### Band gaps computed for a set of crystals that contain indium

Calculations with revPBE+D3(BJ) in VASP gave the band gaps of the 10 crystals that contain indium listed here. The crystal structures had been relaxed with PBE+D3(BJ) before these calculations. The mean atomic mass required no calculation. It was determined from the formula of each crystal.

| crystal | structure | mean atomic mass (u) | band gap (eV) |
|---|---|---|---|
| GaIn3Te4 | P3m1 | 115.57 | 0.21 |
| GaIn3Se4 | P3m1 | 91.26 | 0.44 |
| Ga2In2Se3S | P3m1 | 79.76 | 0.52 |
| GaIn3Se2S2 | P3m1 | 79.53 | 0.63 |
| AlGa3In4Se6S2 | P3m1 | 77.09 | 0.63 |
| AlGaIn2Se3S | P3m1 | 74.41 | 0.93 |
| GaIn3S4 | P3m1 | 67.80 | 0.95 |
| Al3GaIn4Se6S2 | P3m1 | 71.74 | 1.03 |
| Al2In2Se3S | P3m1 | 69.07 | 1.09 |
| AlGa2InS6 | Cm | 47.36 | 1.11 |

Of all entries, the band gap of AlGa2InS6 was largest (1.11 eV), and that of GaIn3Te4 was smallest (0.21 eV). Crystals with a larger band gap mostly had a lower mean atomic mass. Against this tendency, the mean atomic mass of Al3GaIn4Se6S2 (71.74 u) was higher than that of GaIn3S4 (67.80 u), even though its band gap was larger (1.03 eV against 0.95 eV). For GaIn3S4 0.95 eV, GaIn3Se4 0.44 eV, GaIn3Te4 0.21 eV, in which one element moved down its group, the band gap went down at every step. The mean band gap was 0.96 eV for the 5 crystals that contain aluminium, and 0.55 eV for the rest.